**Computed volume per atom, band gap and formation energy for crystals that contain barium**

Here are the volume per atom, band gap and formation energy I calculated for 11 crystals that contain barium, using PBE+D3(BJ) as implemented in Quantum ESPRESSO.

| crystal | structure | volume per atom (Å³) | band gap (eV) | formation energy (eV/atom) |
|---|---|---|---|---|
| BaSrH3NO6 | P-6 | 12.31 | 2.880 | -1.64 |
| BaSrO20 | P422 | 13.56 | 0.000 | -0.43 |
| Ba2SrSnH8 | P4mm | 15.26 | 0.000 | -0.36 |
| BaSiN2 | P3m1 | 15.67 | 0.000 | -0.33 |
| BaSnF4 | P4/nmm | 17.59 | 3.540 | -3.14 |
| BaGeCO | P3m1 | 17.69 | 0.460 | -0.57 |
| Ba3CdF8 | Pm-3m | 18.35 | 4.558 | -3.45 |
| BaO | NiAs type | 20.55 | 2.445 | -2.57 |
| BaTl2 | P6_3/mmc | 33.84 | 0.000 | -0.42 |
| Ba3Sb | Fm-3m | 39.19 | 0.000 | -0.36 |
| Ba3BiP | P-6m2 | 48.11 | 0.213 | -0.74 |

The band gap and the formation energy broadly run against each other here, so that a larger band gap usually comes with a lower formation energy. Not every pair fits, though. BaSrH3NO6 has a band gap of 2.880 eV and BaO one of 2.445 eV, so BaSrH3NO6 is the one with the larger band gap, and still its formation energy of -1.64 eV/atom is higher than the -2.57 eV/atom of BaO.